# Data on crystals that contain barium: mean nearest-neighbour distance, formation energy and density

The values in this table are calculated mean nearest-neighbour distance, formation energy and density for 7 crystals that contain barium, obtained with PET-MAD-S 1.6+D3(BJ) as implemented in UPET.

| crystal | mean nearest-neighbour distance (Å) | formation energy (eV/atom) | density (g/cm³) |
|---|---|---|---|
| Ba3CaBr8 (Pm-3m) | 3.18 | −2.677 | 4.252 |
| BaS (zinc blende) | 3.02 | −2.199 | 3.310 |
| Ba2SnPbCl8 (P4mm) | 2.83 | −2.121 | 4.339 |
| BaSrSi4 (C222_1) | 2.69 | −0.453 | 3.913 |
| BaCuTeF (P4/nmm) | 2.65 | −2.173 | 6.444 |
| BaSnF4 (P4/nmm) | 2.32 | −3.397 | 5.472 |
| Ba2Ti2N3F3 (P-4m2) | 2.18 | −2.560 | 5.726 |

The density and the mean nearest-neighbour distance tend to move in opposite directions: a higher density usually goes with a smaller mean nearest-neighbour distance. Compare Ba3CaBr8 and BaS: the density is 4.252 g/cm³ for Ba3CaBr8 and 3.310 g/cm³ for BaS, while the mean nearest-neighbour distance is 3.18 Å and 3.02 Å. So the crystal with the higher density here has the larger mean nearest-neighbour distance. These results do not establish that every listed crystal can be synthesized. Some are known only from calculations.